The table below lists the maximum atomic spin moment and minimum optical phonon frequency of 8 crystals that contain gold. All values were calculated with PBEsol in VASP.

| crystal | max. spin moment of an atom (μB) | min. optical phonon at Γ (cm⁻¹) |
|---|---|---|
| Ni2Au (I4/mmm) | 0.481 | 157.8 |
| Fe3Au (Cu3Au type) | 2.502 | 137.8 |
| MnAuSb (half-Heusler) | 4.092 | 129.5 |
| Mn2AlAu (Pmmm) | 2.922 | 127.6 |
| Mn2CoAu (P4/mmm) | 3.464 | 123.2 |
| FeAu3 (Cu3Au type) | 3.017 | 74.7 |
| MnAlNiAu (Pmmm) | 3.056 | 64.1 |
| KMnAuS2 (I-4m2) | 4.140 | 19.5 |

Among these crystals, the maximum atomic spin moment is largest for KMnAuS2 (4.140 μB) and smallest for Ni2Au (0.481 μB). Crystals with a larger maximum atomic spin moment mostly have a lower minimum optical phonon frequency, although this is a tendency and not a strict rule.

An exception is MnAuSb: its maximum atomic spin moment is larger than that of FeAu3 (4.092 μB against 3.017 μB), yet its minimum optical phonon frequency is higher (129.5 cm⁻¹ against 74.7 cm⁻¹). The mean maximum atomic spin moment is 3.535 μB for the 5 crystals that contain manganese and 2.000 μB for the others. MnAuSb and KMnAuS2 have nearly the same maximum atomic spin moment (4.092 μB and 4.140 μB), but their minimum optical phonon frequency is clearly different, 129.5 cm⁻¹ for MnAuSb and 19.5 cm⁻¹ for KMnAuS2.